### Point defects in crystals that contain hafnium: density of states near the Fermi level and defect formation energy

This entry covers 14 point defects in crystals that contain hafnium. Their density of states near the Fermi level and defect formation energy come from PBEsol calculations run in VASP 6.6.1.

```
crystal     crystal structure                                                                defect  DOS within 0.4 eV of the Fermi level (states/eV per atom)  defect formation energy (eV)
Zr2HfNb3N6               Amm2                     Hf-on-Nb antisite (site 1 of 3), cell of 24 atoms                                                       0.32                        -1.214
CaHfZnIr                F-43m                                   Ir-on-Zn antisite, cell of 32 atoms                                                       0.54                        -1.080
Hf4TiN5                I4/mmm                                      O interstitial, cell of 51 atoms                                                       0.30                        -0.362
HfNbC2                 P4/mmm                                   Nb-on-Hf antisite, cell of 32 atoms                                                       0.29                         0.777
HfTi2CN2                P-3m1                                           C vacancy, cell of 23 atoms                                                       0.34                         1.244
HfZn2             cubic Laves                                      B interstitial, cell of 25 atoms                                                       0.74                         1.357
HfTaNb4N6                Amm2                            Nb vacancy (site 2 of 4), cell of 23 atoms                                                       0.28                         1.873
Hf2Ti2NbN5               Imm2                             N vacancy (site 5 of 5), cell of 49 atoms                                                       0.40                         2.691
HfTi2N3                I4/mmm                   N vacancy (next to 1 Hf and 5 Ti), cell of 29 atoms                                                       0.41                         3.227
HfAgGe                 I4/mmm                                     Hf interstitial, cell of 31 atoms                                                       0.36                         3.532
Zr2Hf3N5                 C2/m                   N vacancy (next to 2 Hf and 4 Zr), cell of 29 atoms                                                       0.33                         3.543
ZrHfTiN3                 P3m1                   N vacancy (next to 3 Hf and 3 Zr), cell of 23 atoms                                                       0.38                         3.689
HfNbCN                    R3m                                          Nb vacancy, cell of 27 atoms                                                       0.25                         3.730
HfN                 NiAs type  Hf vacancy, +1% biaxial strain in the (0001) plane, cell of 35 atoms                                                       0.24                         4.082
```

Sorting the crystals by defect formation energy does not bring any clear order into the density of states near the Fermi level. The defects are neutral, and their energies are for atoms exchanged with the pure elements.